For 13 crystals that contain lanthanum, the longitudinal speed of sound and density were calculated with SevenNet-l3i5 using SevenNet. The results are collected in the following table.

```
crystal     structure  longitudinal speed of sound (km/s)  density (g/cm³)
LaYSi2O7         C2/m                               6.366             4.23
LaScTaNbO8         Cm                               4.871             5.79
LiLaRu2O6      P4/mmm                               5.917             5.98
La2ScInO6        C2/m                               5.938             6.29
La3Al2GaO9      P-3m1                               7.042             6.67
LaScTa2O8          Cm                               4.538             6.70
La4B2NO4           Cm                               5.085             6.80
La4B2O5          C2/m                               5.041             6.83
La2LuYO6         P3m1                               4.724             7.05
LaYTa2O8           C2                               5.363             7.44
La2In8Co       P4/mmm                               3.275             7.50
CaLaPd4As4       C2/m                               3.803             7.61
La9Pd2Pt4          P1                               2.552             8.81
```

On the whole, the density is lower where the longitudinal speed of sound is higher, though the tendency is not strict. The tendency does not hold for LaYTa2O8 and LaScTa2O8. Although the longitudinal speed of sound of LaYTa2O8 is higher (5.363 km/s, compared with 4.538 km/s), its density of 7.44 g/cm³ is higher than the 6.70 g/cm³ of LaScTa2O8. Not all of the crystals considered need be obtainable in practice. Calculations of this kind do not decide the matter, and some exist only on paper.